# Crystals that contain hafnium: shear modulus and formation energy

For 11 crystals that contain hafnium, the table gives the shear modulus and formation energy. These are calculated values, obtained with PET-OMat-S in UPET 0.3.1.

| crystal | structure | shear modulus (GPa) | formation energy (eV/atom) |
|---|---|---|---|
| Hf2Ta3C5 | R-3m | 187 | -0.8101 |
| ZrHf2CN2 | C2 | 152 | -1.5838 |
| Hf2CrWN2 | P4mm | 137 | -1.1437 |
| Zr3HfNb2N6 | P3m1 | 122 | -1.5227 |
| ZrHf2MoN4 | P4mm | 100 | -1.4225 |
| Zr2HfNbSi4 | Pm | 96 | -0.8187 |
| ZrHfNbNiSi4 | P1 | 59 | -0.5555 |
| Zr2HfAl3Ni3 | Amm2 | 59 | -0.6484 |
| HfCo2NiSi4 | Pm | 55 | -0.4086 |
| Li2HfCoP2 | P-4m2 | 29 | -0.6947 |
| SrHfBi6 | P4/mmm | 6 | -0.1134 |

- Of all the crystals in the table, SrHfBi6 has the highest formation energy, -0.1134 eV/atom, and ZrHf2CN2 the lowest, -1.5838 eV/atom.
- In most of the table, the shear modulus falls as the formation energy rises, so that a higher formation energy tends to come with a lower shear modulus.
- Hf2Ta3C5 and Zr3HfNb2N6 go against the tendency. Although the formation energy of Hf2Ta3C5 is higher (-0.8101 eV/atom versus -1.5227 eV/atom), its shear modulus is higher than that of Zr3HfNb2N6 (187 GPa versus 122 GPa).
- Likewise, ZrHfNbNiSi4 has a higher formation energy than Li2HfCoP2 (-0.5555 eV/atom and -0.6947 eV/atom), while its shear modulus is higher: 59 GPa for ZrHfNbNiSi4 and 29 GPa for Li2HfCoP2.
- A similar formation energy does not guarantee a similar shear modulus. Hf2Ta3C5 has -0.8101 eV/atom and Zr2HfNbSi4 has -0.8187 eV/atom, but their shear moduli are 187 GPa and 96 GPa.
- If we take the 4 crystals that contain nitrogen, their formation energy averages -1.4182 eV/atom. For the rest of the table the average is -0.5785 eV/atom.